Calculated densities of states near the Fermi level for 13 crystals that contain selenium (r2SCAN, the unnamed code). These calculations use geometries relaxed earlier with r2SCAN+rVV10. The column of mean atomic mass was worked out from the formulae, not calculated.

```
crystal            mean atomic mass (u)  DOS within 0.2 eV of the Fermi level (states/eV per atom)
Ti2TeSe2S (P3m1)                     69                                                      0.322
PtMoSeS3 (Pm)                        78                                                      0.191
V2TeSe2S (P3m1)                      70                                                      0.545
HgPbSe2 (P-6m2)                     141                                                      0.138
NbMoSeS3 (Pm)                        61                                                      0.422
Pt2TeSe2S (P3m1)                    118                                                      0.236
WSnSe4 (P3m1)                       103                                                      0.245
MoSnSeS3 (Pm)                        65                                                      0.311
NiSe2 (CdI2 type)                    72                                                      0.443
Ge2TeSe2S (P3m1)                     77                                                      0.398
NiSe2 (P6_3/mmc)                     72                                                      0.548
AgPbSeBr (P4/nmm)                   118                                                      0.162
HfWSe4 (P3m1)                       113                                                      0.268
```

- On the whole, crystals with a higher mean atomic mass have a lower density of states near the Fermi level, though not without exception.
- NiSe2 (CdI2 type) goes against this: its mean atomic mass is higher than that of MoSnSeS3 (72 u against 65 u), yet its density of states near the Fermi level of 0.443 states/eV per atom is higher than the 0.311 states/eV per atom of MoSnSeS3.
- A further case: mean atomic mass is 72 u for NiSe2 (P6_3/mmc) and 61 u for NbMoSeS3, so NiSe2 (P6_3/mmc) has the higher mean atomic mass. Even so, the density of states near the Fermi level of NiSe2 (P6_3/mmc) (0.548 states/eV per atom) is higher than that of NbMoSeS3 (0.422 states/eV per atom).
- NiSe2 (P6_3/mmc) has the highest density of states near the Fermi level, at 0.548 states/eV per atom. HgPbSe2 has the lowest, at 0.138 states/eV per atom.
- The mean atomic mass hardly differs between PtMoSeS3 (78 u) and Ge2TeSe2S (77 u), yet the density of states near the Fermi level does: 0.191 states/eV per atom against 0.398 states/eV per atom.